Computed minimum optical phonon frequency, volume per atom and basal-plane lattice thermal conductivity at 300 K for a set of crystals of space group P3m1

Using the unnamed code with PBEsol, I calculated the minimum optical phonon frequency, volume per atom and basal-plane lattice thermal conductivity at 300 K of 11 crystals of space group P3m1, and these are the values. Unlike the other columns, the mean atomic mass follows directly from the formula.

| crystal | min. optical phonon at Γ (cm⁻¹) | volume per atom (Å³) | basal-plane lattice thermal conductivity at 300 K (W/(m K)) | mean atomic mass (u) |
|---|---|---|---|---|
| Ga5InN6 | 61.14 | 12.02 | 110 | 45.6 |
| Si7Ge5 | 48.29 | 21.06 | 54 | 46.6 |
| AlIn2SbP2 | 43.74 | 26.54 | 31 | 73.4 |
| Al3SbAsP | 53.06 | 23.97 | 31 | 51.4 |
| Al6Sb2AsP3 | 37.58 | 23.54 | 28 | 47.8 |
| AlGa3Sb4 | 34.94 | 28.66 | 25 | 90.4 |
| Al2Ga4Sb3P3 | 33.17 | 24.37 | 16 | 65.9 |
| CdZnS2 | 28.91 | 21.87 | 8 | 60.5 |
| AlGaBiAs | 24.93 | 27.07 | 6 | 95.2 |
| ZnCdTe2 | 20.22 | 30.98 | 4 | 108.2 |
| Cd3Te2S | 25.07 | 30.83 | 4 | 104.1 |

The minimum optical phonon frequency and the basal-plane lattice thermal conductivity at 300 K tend to go together: a higher minimum optical phonon frequency mostly comes with a higher basal-plane lattice thermal conductivity at 300 K. Compared with Si7Ge5, Al3SbAsP has a higher minimum optical phonon frequency (53.06 cm⁻¹ against 48.29 cm⁻¹) and still a basal-plane lattice thermal conductivity at 300 K that is lower (31 W/(m K) against 54 W/(m K)). Calculations of this kind leave open whether all of these crystals can be made. Some have only been proposed on paper.